Density of states near the Fermi level and mean nearest-neighbour distance for a set of films that contain magnesium

The table below lists density of states near the Fermi level and mean nearest-neighbour distance for 10 films that contain magnesium. All values were calculated at the PBEsol level with VASP 6.6.1.

\begin{tabular}{lrrrr}
\hline
crystal & crystal structure & film & DOS within 0.2 eV of the Fermi level (states/eV per atom) & mean nearest-neighbour distance (Å) \\
\hline
Sr5Mg(10-10) & R32 & 8.1 Å & 1.160 & 3.611 \\
Y3Mg3InTl2(10-10) & – & 13 Å, In at the surface & 0.683 & 2.980 \\
Li2MgTl(110) & Heusler & 4.7 Å & 0.492 & 2.949 \\
Mg2Pb(111) & antifluorite & 15.9 Å & 0.084 & 2.925 \\
LaMg2ScGa2(110) & – & 9 Å, La at the surface & 0.332 & 2.737 \\
MgNiTe4(001) & P2\_1/c & 6.7 Å & 0.350 & 2.588 \\
MgCdPtSi(10-10) & – & 7 Å, Cd at the surface & 0.427 & 2.563 \\
MgTaN2(110) & – & 9 Å, Mg at the surface & 0.172 & 2.110 \\
MgZn2CuO4(010) & – & 11 Å, Cu at the surface & 0.320 & 1.913 \\
MgBC(11-20) & P-6m2 & 8.5 Å & 0.254 & 1.863 \\
\hline
\end{tabular}

The density of states near the Fermi level and the mean nearest-neighbour distance broadly rise together: a higher density of states near the Fermi level usually comes with a larger mean nearest-neighbour distance. The tendency does not hold for MgCdPtSi(10-10) compared with Mg2Pb(111). With a higher density of states near the Fermi level (0.427 states/eV per atom, against 0.084 states/eV per atom for Mg2Pb(111)), MgCdPtSi(10-10) has a smaller mean nearest-neighbour distance, 2.563 Å against 2.925 Å.